Below are 9 crystals of three elements with their minimum direct gaps. The values come from calculations with PBEsol, run in SIESTA 5.4.2. The geometries used here were relaxed with another method, r2SCAN. The mean atomic mass comes from the formula, not from the calculations.

\begin{tabular}{lrr}
\hline
crystal & minimum direct gap (eV) & mean atomic mass (u) \\
\hline
Li3VO4 (I-42m) & 4.109 & 17.0 \\
CaTiO3 (I4/mcm) & 2.284 & 27.2 \\
SiGeO4 (I4\_1md) & 2.940 & 27.5 \\
ZrSiO4 (P2) & 4.746 & 30.6 \\
Y4SiO8 (C2/m) & 3.473 & 39.4 \\
HfTiO4 (P2\_12\_12) & 2.670 & 48.4 \\
YAgS2 (P3m1) & 2.268 & 65.2 \\
Al5GaSb6 (P-4m2) & 1.014 & 77.9 \\
Pb4SeS3 (Pmmm) & 0.347 & 125.5 \\
\hline
\end{tabular}

Crystals with a larger minimum direct gap mostly have a lower mean atomic mass. The tendency does not hold for Y4SiO8 and CaTiO3. The minimum direct gap of Y4SiO8 is larger (3.473 eV, against 2.284 eV for CaTiO3). Its mean atomic mass is higher (39.4 u, against 27.2 u). The largest value of the minimum direct gap is 4.746 eV, for ZrSiO4. The smallest is 0.347 eV, for Pb4SeS3.